Results for crystals that contain niobium: mean nearest-neighbour distances

The table below lists the mean nearest-neighbour distances of 9 crystals that contain niobium, which I calculated with PBEsol in the unnamed plane-wave code. I took the mean atomic mass directly from the formula, as it did not come out of the calculations.

```
crystal	structure	mean atomic mass (u)	mean nearest-neighbour distance (Å)
NbMnAlCo	F-43m	58	2.546
Nb5SbO6	I4/mmm	57	2.080
NbCuN2	R-3m	46	1.889
TaNb2Ge6	C222	89	2.655
Nb3Co6NiW3	Cm	96	2.473
NbCr2	P6_3/mmc	66	2.540
Nb2O5	Pbam	38	1.847
Ti2Nb4C3	P-3m1	56	2.151
Ta2NbPSe10	Pmm2	91	2.422
```

The smallest mean nearest-neighbour distance belonged to Nb2O5 (1.847 Å) and the largest mean nearest-neighbour distance to TaNb2Ge6 (2.655 Å). There was a general tendency for a larger mean nearest-neighbour distance to go with a higher mean atomic mass. NbMnAlCo and Ta2NbPSe10 did not fit this. The mean nearest-neighbour distance of NbMnAlCo was larger (2.546 Å against 2.422 Å), but its mean atomic mass was lower, 58 u against 91 u.